# Crystals of space group R3 that contain oxygen: band gap, mean nearest-neighbour distance and formation energy

The table lists the band gap, mean nearest-neighbour distance and formation energy of 15 crystals of space group R3 that contain oxygen, calculated with PBEsol in VASP 6.6.1. No calculation is needed for the mean atomic mass, which the formula fixes.

| crystal | band gap (eV) | mean atomic mass (u) | mean nearest-neighbour distance (Å) | formation energy (eV/atom) |
|---|---|---|---|---|
| La2TiBiO6 | 0.46 | 63.1 | 2.10 | -2.81 |
| YGaIn2O6 | 2.14 | 48.4 | 2.06 | -2.20 |
| NiCuSn2O6 | 0.00 | 45.6 | 2.04 | -1.21 |
| MgZr2ZnO6 | 4.33 | 36.8 | 2.03 | -2.93 |
| FeRuSb2O6 | 0.00 | 49.6 | 2.02 | -1.12 |
| CrCuSn2O6 | 0.00 | 44.9 | 2.01 | -1.47 |
| ZrHf3Zn4O12 | 3.57 | 54.0 | 2.00 | -2.71 |
| Ga3SbO6 | 1.47 | 42.7 | 1.98 | -1.68 |
| LiNb2AgO6 | 2.07 | 39.7 | 1.96 | -2.29 |
| Cu2GeSnO6 | 0.00 | 41.4 | 1.95 | -1.20 |
| ScAlO3 | 4.42 | 24.0 | 1.93 | -3.32 |
| LuScAl2O6 | 4.81 | 37.0 | 1.93 | -3.36 |
| Li7TiO6 | 0.00 | 13.7 | 1.91 | -2.10 |
| Li2TiMoO6 | 2.57 | 25.4 | 1.86 | -2.47 |
| Li2TaVO6 | 2.41 | 34.2 | 1.86 | -2.56 |

Where the formation energy is higher, the band gap is usually smaller. Compared with La2TiBiO6, YGaIn2O6 has the higher formation energy (-2.20 eV/atom against -2.81 eV/atom) and still the larger band gap (2.14 eV against 0.46 eV).